### Crystals of three elements: minimum direct gaps

For 7 crystals of three elements I have computed the minimum direct gaps with LAK, using VASP. The results are collected in the table below. The geometries come from an earlier relaxation with PBE. I have included the mean atomic mass for reference. It is taken from the formula, not computed.

| crystal | structure | mean atomic mass (u) | minimum direct gap (eV) |
|---|---|---|---|
| SrSnSe2 | R-3m | 91.1 | 1.7 |
| Cd4HgS5 | I-4m2 | 81.1 | 1.3 |
| InAlN2 | I4_1/amd | 42.5 | 2.8 |
| HfTi2O6 | C2 | 41.1 | 4.4 |
| AlGa2N3 | P6_3mc | 34.7 | 3.2 |
| Si3Ge3N8 | P-6 | 29.6 | 3.8 |
| Mg3ZnO4 | P-43m | 25.3 | 3.4 |

The minimum direct gap ranges from 1.3 eV for Cd4HgS5 to 4.4 eV for HfTi2O6. On the whole, crystals with a larger minimum direct gap have a lower mean atomic mass, although there are exceptions. I note an exception in HfTi2O6 and Mg3ZnO4. Although HfTi2O6 has a larger minimum direct gap (4.4 eV) than Mg3ZnO4 (3.4 eV), its mean atomic mass of 41.1 u is higher than the 25.3 u found for Mg3ZnO4.